## Crystals of three elements: computed density, volume per atom and band gap

For 17 crystals of three elements, density, volume per atom and band gap were calculated with LDA+U in SIESTA. The table sums up what came out.

| crystal | structure | density (g/cm³) | volume per atom (Å³) | band gap (eV) |
|---|---|---|---|---|
| TiSiO4 | Cmmm | 4.3 | 9.02 | 1.3 |
| TiGeO4 | Cmmm | 5.2 | 9.91 | 1.3 |
| SnSiO4 | Cmmm | 5.9 | 9.85 | 2.0 |
| ZrTi3O8 | Immm | 4.6 | 10.86 | 2.2 |
| HfTi3O8 | Immm | 5.8 | 10.76 | 2.3 |
| Ba3TiO5 | I4/mcm | 6.0 | 16.64 | 2.4 |
| ScVO4 | I4_1/a | 4.4 | 10.02 | 2.5 |
| HfTiO4 | I-4m2 | 6.5 | 12.42 | 2.5 |
| ZrTi3O8 | C222 | 4.2 | 12.06 | 2.6 |
| MgSnO3 | R-3 | 5.6 | 11.24 | 2.6 |
| Sr3TiO5 | I4/mcm | 5.1 | 14.27 | 2.8 |
| YVO4 | I4_1/a | 5.0 | 11.36 | 2.9 |
| HfTiO4 | P2_1/m | 4.4 | 18.27 | 3.8 |
| TiSiO4 | P2 | 2.4 | 16.38 | 3.9 |
| SiGeO4 | P6_3mc | 2.4 | 18.86 | 4.2 |
| TiSiO4 | I-4 | 1.9 | 20.58 | 4.2 |
| TiSiO4 | F-43m | 1.9 | 20.58 | 4.3 |

In most cases a larger volume per atom goes along with a larger band gap. Compare Ba3TiO5 with YVO4: Ba3TiO5 has the larger volume per atom, 16.64 Å³ against 11.36 Å³, and still its band gap is smaller, 2.4 eV against 2.9 eV. For Ba3TiO5 and TiSiO4 (P2) the volume per atom is almost equal (16.64 Å³ vs. 16.38 Å³), whereas the band gap is clearly different (2.4 eV vs. 3.9 eV).